For 15 crystals of space group I4/mmm that contain silicon we calculated the minimum optical phonon frequency and density with PBEsol in the unnamed code, and the results are in the table below.

\begin{tabular}{lrr}
\hline
crystal & min. optical phonon at Γ (cm⁻¹) & density (g/cm³) \\
\hline
Si & 133.1 & 2.20 \\
Li2La2Si3O10 & -204.8 & 5.10 \\
K2La2Si3O10 & 76.6 & 5.14 \\
Na2La2Si3O10 & 85.3 & 5.19 \\
Sr2SiO4 & 145.2 & 5.35 \\
ZrCu2Si2 & 151.9 & 6.49 \\
YRu2Si2 & 142.3 & 7.09 \\
CeCo2Si2 & 149.9 & 7.12 \\
ZrRu2Si2 & 104.6 & 7.58 \\
NiIr2Si6 & 93.5 & 7.79 \\
ThCu2Si2 & 69.5 & 8.53 \\
ThNi2Si2 & 103.5 & 8.70 \\
WSi2 & 262.3 & 9.94 \\
ThPt2Si2 & 42.8 & 12.80 \\
ThOs2Si2 & 97.0 & 13.00 \\
\hline
\end{tabular}

The minimum optical phonon frequency and the density show no obvious trend against each other in this set. A negative value in the phonon table marks an imaginary frequency, which means the structure is not stable in this form. These results don't settle whether each crystal can be made. Some of them have only ever existed on paper.